Calculated bulk modulus and effective electron mass for crystals of three elements

Calculated values of the bulk modulus and effective electron mass are reported for 8 crystals of three elements. All calculations were performed with VASP 6.6.1 at the LDA level.

| crystal | structure | bulk modulus (GPa) | electron mass (mₑ) |
|---|---|---|---|
| ScInN2 | Pmmn | 208.3 | 0.7 |
| Zr3HfO8 | C222 | 197.2 | 0.6 |
| CaTiO3 | cubic perovskite | 205.0 | 0.5 |
| SrCaS2 | R-3m | 62.6 | 0.4 |
| Na3ICl2 | P-6m2 | 26.8 | 0.4 |
| YAlN2 | P-6m2 | 162.0 | 0.2 |
| MgZnSe2 | P6_3mc | 59.7 | 0.1 |
| Ga3As2P | P3m1 | 79.2 | 0.1 |

The highest bulk modulus is found for ScInN2 (208.3 GPa), the lowest for Na3ICl2 (26.8 GPa). A broad positive correlation between effective electron mass and bulk modulus is observed, with a larger effective electron mass mostly going together with a higher bulk modulus. An exception is provided by Na3ICl2 and Ga3As2P: Na3ICl2 has the larger effective electron mass (0.4 mₑ against 0.1 mₑ), yet its bulk modulus is lower (26.8 GPa against 79.2 GPa).